The table below lists the density and minimum optical phonon frequency of 11 crystals that contain phosphorus, as calculated with PBEsol in VASP.

<table>
<tr><th>crystal</th><th>structure</th><th>density (g/cm³)</th><th>min. optical phonon at Γ (cm⁻¹)</th></tr>
<tr><td>Lu2AsPO8</td><td>I-4m2</td><td>6.840</td><td>100</td></tr>
<tr><td>In4SbP3</td><td>I-42m</td><td>5.094</td><td>53</td></tr>
<tr><td>NiSi3P4</td><td>I-42m</td><td>3.211</td><td>130</td></tr>
<tr><td>AlIn5As3P3</td><td>P3m1</td><td>4.915</td><td>33</td></tr>
<tr><td>Al4GaSb3P2</td><td>R3m</td><td>3.953</td><td>39</td></tr>
<tr><td>KIn3P2Te2</td><td>P-4m2</td><td>4.408</td><td>11</td></tr>
<tr><td>TaNbAsP</td><td>Cm</td><td>9.669</td><td>120</td></tr>
<tr><td>In4SbAs2P</td><td>Cm</td><td>5.449</td><td>36</td></tr>
<tr><td>SiBPN4</td><td>R3</td><td>2.528</td><td>192</td></tr>
<tr><td>In3AgP2Te2</td><td>P-4m2</td><td>5.509</td><td>26</td></tr>
<tr><td>CsCr2P2</td><td>I4/mmm</td><td>4.453</td><td>62</td></tr>
</table>

The density ranged from 2.528 g/cm³ for SiBPN4 to 9.669 g/cm³ for TaNbAsP. The values did not reveal any clear connection between the minimum optical phonon frequency and the density. A mean density of 6.718 g/cm³ was found for the 4 crystals that contain arsenic, against 4.165 g/cm³ for the rest. The calculations said nothing about whether all of these crystals could be made. Several of them had only been proposed on paper.